### Density and band gap for a set of crystals of space group R3m

The table lists the density and band gap of 17 crystals of space group R3m, calculated with r2SCAN in the unnamed code.

```
crystal        density (g/cm³)  band gap (eV)
HfTa2Nb2Ge5                9.9            0.0
BaZnGaPt                   7.9            0.0
SnPbTeS                    6.8            0.5
CdHgTeSe                   6.7            0.0
ZnHgAsBr                   6.4            0.0
GaInBiSb                   6.3            0.0
CsLiTaNbO6                 6.2            3.3
Zn3CdO4                    6.0            0.5
Cd2TeSe                    5.6            0.6
TiZnTeC                    5.3            0.2
In5Sb2AsP2                 5.3            0.0
Ga2In2As3P                 5.2            0.4
Al2GaIn2As5                4.8            0.6
Cs4NaLiCo2F12              4.6            0.9
Al2InB2N5                  4.5            1.4
AlInP2                     3.7            1.6
Na3TaSe3S                  2.4            3.1
```

A larger band gap is mostly accompanied by a lower density. For SnPbTeS and In5Sb2AsP2 the trend does not hold: SnPbTeS has the larger band gap (0.5 eV, 0.0 eV for In5Sb2AsP2), and its density of 6.8 g/cm³ is higher than the 5.3 g/cm³ of In5Sb2AsP2. Mean density: 4.3 g/cm³ for the 3 crystals that contain aluminium, 6.0 g/cm³ for the rest.